Crystals of space group P4/mmm: shear modulus, bulk modulus and elastic constant C11

This table gives the shear modulus, bulk modulus and elastic constant C11 of 11 crystals of space group P4/mmm as calculated with PBEsol in the unnamed code.

| crystal | shear modulus (GPa) | bulk modulus (GPa) | C11 (GPa) |
|---|---|---|---|
| SrCaTe2 | 23.31 | 37.9 | 67 |
| TiCu | 27.54 | 140.1 | 141 |
| ZnHgTeS | 28.39 | 71.6 | 102 |
| SrCaS2 | 37.56 | 56.9 | 104 |
| Ca6SiGeO2 | 53.79 | 64.3 | 137 |
| VCu3 | 60.70 | 178.3 | 281 |
| Mg2ZrTiO6 | 78.85 | 178.9 | 282 |
| Ti2TaAl5 | 82.64 | 124.4 | 197 |
| NaLaTi2O6 | 99.48 | 192.9 | 348 |
| GaInN2 | 115.04 | 193.1 | 368 |
| ZrTi2NbN4 | 175.51 | 292.5 | 527 |

Crystals with a higher elastic constant C11 tend to have a higher bulk modulus as well. Compare SrCaS2 with ZnHgTeS: although SrCaS2 has the higher elastic constant C11, 104 GPa as opposed to 102 GPa, its bulk modulus (56.9 GPa) is lower than that of ZnHgTeS (71.6 GPa). If only the 3 crystals that contain calcium are taken, the mean bulk modulus is 53.0 GPa. For the crystals that remain it is 171.5 GPa.